The formation energy, mean nearest-neighbour distance and density of states near the Fermi level below are computed values. We got them with BLYP in VASP, for 8 crystals that contain nitrogen.

```
crystal,formation energy (eV/atom),mean nearest-neighbour distance (Å),DOS within 0.2 eV of the Fermi level (states/eV per atom)
HfMo2N (Cmmm),-0.4259,2.1791,0.838
HfMoCN (R3m),-0.7640,2.2231,0.434
Hf2AlN (R-3m),-0.9959,2.4489,0.362
NbN (WC type),-1.0001,2.2762,0.119
Zr2CN (R3m),-1.0701,2.1882,0.426
Hf2CN (R3m),-1.1353,2.1601,0.353
ZrHfCN (P4/mmm),-1.4095,2.3349,0.251
ZrHf3N4 (Pmmm),-1.6858,2.2845,0.328
```

The density of states near the Fermi level runs from 0.119 states/eV per atom for NbN up to 0.838 states/eV per atom for HfMo2N. Put the formation energy next to the density of states near the Fermi level. Mostly, when one goes up, so does the other. Here's an exception. The formation energy of NbN, -1.0001 eV/atom, is higher than the -1.1353 eV/atom of Hf2CN. Even so, the density of states near the Fermi level of NbN is lower: 0.119 states/eV per atom, where Hf2CN has 0.353 states/eV per atom.